## Crystals that contain aluminium: c-axis product of resistivity and mean free path, c-axis Drude plasma energy and mean nearest-neighbour distance

The table below lists the c-axis product of resistivity and mean free path, c-axis Drude plasma energy and mean nearest-neighbour distance of 9 crystals that contain aluminium, as calculated with PBEsol in VASP 6.6.1.

```
crystal    structure  c-axis product of resistivity and mean free path (×10⁻¹⁶ Ω m²)  c-axis Drude plasma energy (eV)  mean nearest-neighbour distance (Å)
Zr2AlN          R-3m                                                          16.018                              4.0                                2.432
Al3CoNiRu       P4mm                                                          25.925                              3.4                                2.494
AlCuPt2        I-4m2                                                           6.599                              7.3                                2.647
AlNi       NiAs type                                                           6.869                              7.7                                2.475
Al4Ni         I4/mmm                                                          11.272                              6.5                                2.603
Al3Ni         I4/mmm                                                           7.617                              7.1                                2.692
Al3NiCuRu       P3m1                                                           9.672                              5.3                                2.509
AlCo2Si2       P-3m1                                                          20.865                              3.8                                2.272
AlAg          P4/mmm                                                           8.318                              8.4                                2.826
```

The mean nearest-neighbour distance ranges from 2.272 Å for AlCo2Si2 to 2.826 Å for AlAg. A tendency can be seen in the table: a larger mean nearest-neighbour distance mostly comes with a higher c-axis Drude plasma energy.

Al4Ni and AlNi form an exception: with mean nearest-neighbour distance values of 2.603 Å and 2.475 Å, the c-axis Drude plasma energy of Al4Ni (6.5 eV) is lower than that of AlNi (7.7 eV). The mean nearest-neighbour distance of Al3CoNiRu, 2.494 Å, lies close to that of AlNi, 2.475 Å. The c-axis Drude plasma energy, however, is 3.4 eV for Al3CoNiRu and 7.7 eV for AlNi.